### Calculated mean nearest-neighbour distance and density of states near the Fermi level of films with (111) faces

For 15 films with (111) faces, the mean nearest-neighbour distance and density of states near the Fermi level were calculated with PBEsol. The calculations were run in VASP, and the results are collected in the table.

```
crystal        crystal structure                    film  mean nearest-neighbour distance (Å)  DOS within 0.2 eV of the Fermi level (states/eV per atom)
Ni2Si(111)          antifluorite                  15.2 Å                                 2.25                                                       0.61
Co3W2Si4(111)                  –   9 Å, W at the surface                                 2.31                                                       0.46
Fe(111)                      fcc                   7.9 Å                                 2.40                                                       1.41
Ni3Ge(111)            Cu3Au type                   6.1 Å                                 2.46                                                       1.28
NiAs2(111)              fluorite                  16.7 Å                                 2.48                                                       0.41
TaCo3(111)            Cu3Au type                  10.5 Å                                 2.49                                                       1.40
Ru(111)                      fcc                   4.3 Å                                 2.52                                                       1.42
Cu3Pt(111)            Cu3Au type                   8.5 Å                                 2.56                                                       0.37
Rb2WCl6(111)               Fm-3m                  11.4 Å                                 2.60                                                       1.23
Ir3Mo(111)            Cu3Au type                  11.1 Å                                 2.65                                                       0.69
Al3Rh(111)            Cu3Au type                   6.7 Å                                 2.66                                                       0.42
Pd(111)                        –  9 Å, Pd at the surface                                 2.73                                                       2.24
Au(111)                      bcc                  17.8 Å                                 2.75                                                       0.31
ZnAg3(111)            Cu3Au type                   4.6 Å                                 2.76                                                       0.33
Zr(111)                      fcc                   5.1 Å                                 2.96                                                       1.91
```

For Pd(111), a density of states near the Fermi level of 2.24 states/eV per atom is calculated, which is the highest in the table. The lowest density of states near the Fermi level is that of Au(111), 0.31 states/eV per atom. No clear relation between density of states near the Fermi level and mean nearest-neighbour distance is seen in this table.